This table holds calculated band gap and effective electron mass for 6 crystals that contain hydrogen. The method is LDA, and the program is CP2K 2026.2. All structures were first relaxed with PBEsol. The calculations here then started from them. The mean atomic mass is not a calculated result. It follows from the formula.

```
crystal,structure,band gap (eV),mean atomic mass (u),electron mass (mₑ)
CaH12Cl2O6,P321,5.38,10,0.4
CdHBrO,P6_3mc,1.37,52,0.2
CaH12I2O6,P321,3.83,19,0.4
CaH12Br2O6,P321,4.35,15,0.4
CsHSO4,P2_1/c,5.38,33,0.5
CdHClO,P6_3mc,2.25,41,0.3
```

The effective electron mass ranges from 0.2 mₑ for CdHBrO up to 0.5 mₑ for CsHSO4. Crystals with a larger effective electron mass mostly have a larger band gap too.